This entry records longitudinal speed of sound, elastic constant C11 and elastic constant C44 of 16 crystals of space group R3m that contain nitrogen. The values were calculated with SevenNet-l3i5, using SevenNet 0.13.0.

| crystal | longitudinal speed of sound (km/s) | C11 (GPa) | C44 (GPa) |
|---|---|---|---|
| AlBN2 | 10.86 | 362.4 | 100 |
| Zr2Hf3C4N | 6.48 | 427.7 | 155 |
| AlInSbN | 3.99 | 76.3 | 16 |
| Lu2YAlN4 | 5.89 | 298.4 | 105 |
| TiWCN | 6.51 | 447.9 | 89 |
| HfMoCN | 6.35 | 444.7 | 97 |
| ScAl2Ga2N5 | 7.80 | 310.5 | 37 |
| GaIn3As2N2 | 4.14 | 99.4 | 18 |
| Zr2Hf3NO4 | 5.58 | 328.0 | 64 |
| Hf4TiCN4 | 5.96 | 414.3 | 147 |
| AlIn4N5 | 5.78 | 221.7 | 44 |
| CdGeN2 | 5.45 | 176.4 | 44 |
| HfCrCN | 5.59 | 383.4 | 71 |
| In4AsP2N | 4.32 | 96.0 | 25 |
| Y2ScAl2N5 | 7.03 | 215.7 | 22 |
| Ti2GaN | 6.43 | 232.1 | 54 |

A tendency showed between elastic constant C44 and elastic constant C11: the two mostly rose together. The comparison of Lu2YAlN4 with HfCrCN ran the other way. With 105 GPa against 71 GPa, Lu2YAlN4 had the higher elastic constant C44, yet its elastic constant C11 of 298.4 GPa was lower than the 383.4 GPa of HfCrCN. Averaged over the 5 crystals that contain carbon, the elastic constant C44 was 112 GPa. For the rest it was 48 GPa. At the top of the range in elastic constant C44 stood Zr2Hf3C4N with 155 GPa, and at the bottom AlInSbN with 16 GPa.